This table gives the ionisation energy, band gap and electron affinity of 11 films with (110) faces as calculated with HSEsol in VASP. The geometries come from a prior relaxation with PBEsol, a method other than the one used for the properties.

<table>
<tr><th>crystal</th><th>crystal structure</th><th>film</th><th>ionisation energy (eV)</th><th>band gap (eV)</th><th>electron affinity (eV)</th></tr>
<tr><td>CaCl2(110)</td><td>fluorite</td><td>11.7 Å</td><td>7.10</td><td>5.74</td><td>1.4</td></tr>
<tr><td>HfTiO4(110)</td><td>I4_1md</td><td>4.7 Å</td><td>9.00</td><td>5.49</td><td>3.5</td></tr>
<tr><td>SiO2(110)</td><td>I-42d</td><td>7.1 Å</td><td>9.39</td><td>5.33</td><td>4.1</td></tr>
<tr><td>NaI(110)</td><td>rock salt</td><td>9.0 Å</td><td>6.44</td><td>4.25</td><td>2.2</td></tr>
<tr><td>ZnSe(110)</td><td>zinc blende</td><td>10.0 Å</td><td>6.36</td><td>2.83</td><td>3.5</td></tr>
<tr><td>BaTe(110)</td><td>rock salt</td><td>19.7 Å</td><td>4.48</td><td>1.86</td><td>2.6</td></tr>
<tr><td>InCuSe2(110)</td><td>I-42d</td><td>8.2 Å</td><td>5.76</td><td>1.53</td><td>4.2</td></tr>
<tr><td>CdGeAs2(110)</td><td>–</td><td>8 Å, As at the surface</td><td>5.42</td><td>1.14</td><td>4.3</td></tr>
<tr><td>AlSb(110)</td><td>zinc blende</td><td>10.9 Å</td><td>5.33</td><td>1.06</td><td>4.3</td></tr>
<tr><td>Pb2SeS(110)</td><td>P4/mmm</td><td>9.0 Å</td><td>4.68</td><td>1.05</td><td>3.6</td></tr>
<tr><td>HgTe(110)</td><td>zinc blende</td><td>14.0 Å</td><td>5.30</td><td>0.82</td><td>4.5</td></tr>
</table>

Crystals with a larger electron affinity tend to have a smaller band gap. SiO2(110) and BaTe(110) go against this tendency: SiO2(110) has the larger electron affinity (4.1 eV against 2.6 eV), yet its band gap is larger, 5.33 eV against 1.86 eV.